### Effective electron mass, effective hole mass and band gap of crystals that contain zinc

For 11 crystals that contain zinc, effective electron mass, effective hole mass and band gap were calculated with GLLB-SC, using GPAW. The table gives the results. The crystal structures were relaxed beforehand with PBE.

\begin{tabular}{lrrrr}
\hline
crystal & structure & electron mass (mₑ) & hole mass (mₑ) & band gap (eV) \\
\hline
Zn8Te3Se3S2 & Pm & 0.12 & 0.298 & 1.056 \\
MgZn2Hg3S6 & P3m1 & 0.13 & 0.373 & 1.152 \\
Zn3Te2S & Cm & 0.13 & 0.241 & 1.192 \\
ZnPbSeS & P3m1 & 0.88 & 0.839 & 1.968 \\
Zn4TeSe2S & I-4 & 0.13 & 0.279 & 2.080 \\
Zn5CdSe3S3 & P3m1 & 0.15 & 0.389 & 2.138 \\
Mg4Zn4Te5Se3 & Pm & 0.16 & 0.433 & 2.163 \\
MgZn3Se4 & P3m1 & 0.14 & 0.361 & 2.425 \\
Li2ZnSnSe4 & I-4 & 0.32 & 0.507 & 2.759 \\
Zn5CdS6 & P3m1 & 0.20 & 0.650 & 2.838 \\
Mg3ZnSi4N8 & P1 & 0.37 & 1.464 & 5.725 \\
\hline
\end{tabular}

5.725 eV for Mg3ZnSi4N8 is the largest band gap listed. The smallest is 1.056 eV, for Zn8Te3Se3S2. Effective electron mass and band gap tend to rise together. A larger effective electron mass usually comes with a larger band gap. The tendency does not always hold. For ZnPbSeS, the effective electron mass is larger than for MgZn3Se4 (0.88 mₑ against 0.14 mₑ), and still its band gap is smaller (1.968 eV against 2.425 eV). Split the table into the 7 crystals that contain sulfur and the rest. The mean band gap is 1.775 eV in the first group and 3.268 eV in the second.